Calculated density, lattice parameter c, minimum direct gap and volume per atom of crystals of space group P2/c

Below are 6 crystals of space group P2/c with their density, lattice parameter c, minimum direct gap and volume per atom. The values come from rev-vdW-DF2 calculations in CP2K.

\begin{tabular}{lrrrr}
\hline
crystal & density (g/cm³) & c (Å) & minimum direct gap (eV) & volume per atom (Å³) \\
\hline
SnCl4 & 3.2 & 6.234 & 1.859 & 27.153 \\
HfCl4 & 4.0 & 6.146 & 3.874 & 26.604 \\
ZrHfSe4 & 6.4 & 6.521 & 0.516 & 25.457 \\
HfF4 & 7.1 & 4.935 & 6.474 & 11.839 \\
ZrCl4 & 2.9 & 6.192 & 3.452 & 27.137 \\
TiCl4 & 2.5 & 5.922 & 2.356 & 24.737 \\
\hline
\end{tabular}

- The extremes of minimum direct gap are HfF4 with 6.474 eV and ZrHfSe4 with 0.516 eV.
- On the whole, the lattice parameter c is smaller where the minimum direct gap is larger.
- The tendency does not hold for HfCl4 and TiCl4. Although HfCl4 has the larger minimum direct gap of the two (3.874 eV, 2.356 eV), its lattice parameter c of 6.146 Å is larger than the 5.922 Å of TiCl4.
- The minimum direct gap increases steadily down the group in TiCl4 2.356 eV, ZrCl4 3.452 eV, HfCl4 3.874 eV.